I ran PBEsol calculations in VASP 6.6.1 for 9 crystals of space group P4/nmm that contain tellurium, and the table gives the resulting lattice parameter a, density of states near the Fermi level and formation energy. I took the mean atomic mass directly from the formula, as it did not come out of the calculations.

| crystal | mean atomic mass (u) | a (Å) | DOS within 0.2 eV of the Fermi level (states/eV per atom) | formation energy (eV/atom) |
|---|---|---|---|---|
| VCuTeO | 65 | 3.589 | 0.51 | -0.81 |
| AlAuTeSe | 108 | 3.788 | 0.26 | -0.16 |
| SmPTe | 103 | 3.953 | 3.47 | -0.96 |
| CuBiTeO | 104 | 4.000 | 0.08 | -0.60 |
| InBiTeO | 117 | 4.062 | 0.41 | -0.54 |
| PrSbTe | 130 | 4.306 | 2.65 | -1.17 |
| SmSbTe | 133 | 4.319 | 3.12 | -1.09 |
| LuTe2 | 143 | 4.353 | 0.17 | -1.04 |
| SmBiTe | 162 | 4.434 | 3.28 | -1.04 |

The smallest lattice parameter a belonged to VCuTeO (3.589 Å) and the largest lattice parameter a to SmBiTe (4.434 Å). Crystals with a larger lattice parameter a mostly had a higher mean atomic mass as well. This did not hold for SmPTe compared with AlAuTeSe. With a larger lattice parameter a of 3.953 Å against 3.788 Å, SmPTe still had a lower mean atomic mass, 103 u against 108 u. Averaged over the 3 crystals that contain oxygen, the lattice parameter a was 3.884 Å. For the others the mean was 4.192 Å.